# Table of Young's modulus and refractive index for crystals that contain indium

For 9 crystals that contain indium, the table gives the Young's modulus and refractive index as calculated with PBEsol in VASP.

```
crystal	Young's modulus (GPa)	long-wavelength refractive index
InPS4 (I-4)	31.6	2.44
ScAl2InS6 (R3)	103.6	2.90
Sc2Al3InN6 (P-3m1)	372.4	2.79
ScAl2InN4 (P2/m)	360.7	2.76
AlInB2O6 (R-3)	255.0	1.88
Al2InP3 (Imm2)	104.6	3.02
AlGaIn2O6 (P-6m2)	218.1	2.06
Sc2AlIn3N6 (C2/m)	289.3	2.97
GaInB2N4 (P2/m)	116.7	2.33
```

The refractive index ranges from 1.88 for AlInB2O6 to 3.02 for Al2InP3. Here the refractive index gives no clear guide to the Young's modulus. If we take the 4 crystals that contain scandium, their refractive index averages 2.85. The rest average 2.35.